**Volume per atom and density for a set of crystals of space group Pnma that contain phosphorus**

Values of volume per atom and density for 9 crystals of space group Pnma that contain phosphorus are given below. They were calculated with UPET at the PET-MAD-S 1.6 level. The mean atomic mass needs no calculation. It is fixed by the formula.

```json
[
  {"crystal": "CoWP", "volume per atom (Å³)": 12.035, "density (g/cm³)": 12.590, "mean atomic mass (u)": 91},
  {"crystal": "RuP", "volume per atom (Å³)": 13.578, "density (g/cm³)": 8.074, "mean atomic mass (u)": 66},
  {"crystal": "WPO5", "volume per atom (Å³)": 14.099, "density (g/cm³)": 4.960, "mean atomic mass (u)": 42},
  {"crystal": "WP", "volume per atom (Å³)": 14.536, "density (g/cm³)": 12.270, "mean atomic mass (u)": 107},
  {"crystal": "Pd3P", "volume per atom (Å³)": 14.627, "density (g/cm³)": 9.940, "mean atomic mass (u)": 88},
  {"crystal": "MgCuP", "volume per atom (Å³)": 14.654, "density (g/cm³)": 4.488, "mean atomic mass (u)": 40},
  {"crystal": "CuPS", "volume per atom (Å³)": 17.273, "density (g/cm³)": 4.056, "mean atomic mass (u)": 42},
  {"crystal": "CuPSe", "volume per atom (Å³)": 19.363, "density (g/cm³)": 4.960, "mean atomic mass (u)": 58},
  {"crystal": "Ca3PN", "volume per atom (Å³)": 20.774, "density (g/cm³)": 2.641, "mean atomic mass (u)": 33}
]
```

The density and the volume per atom tend to move in opposite directions in this table. An exception: WP has a higher density than RuP (12.270 g/cm³ against 8.074 g/cm³), yet its volume per atom of 14.536 Å³ is larger than the 13.578 Å³ of RuP. WP has the larger volume per atom, yet it is denser than RuP. Its atoms are heavier on average: 107 u against 66 u. Density is the mean atomic mass divided by the volume per atom, so the heavier atoms outweigh the larger volume. The same happens for Pd3P and WPO5. Of the two, Pd3P has the higher density (9.940 g/cm³ vs. 4.960 g/cm³). Its volume per atom is still larger (14.627 Å³ vs. 14.099 Å³). Heavier atoms make Pd3P the denser of the two. Its mean atomic mass is 88 u, while that of WPO5 is 42 u. This more than makes up for the larger volume per atom of Pd3P. The volume per atom ranges from 12.035 Å³ for CoWP to 20.774 Å³ for Ca3PN. The mean volume per atom is 13.557 Å³ for crystals that contain tungsten, of which there are 3. For the rest it is 16.712 Å³.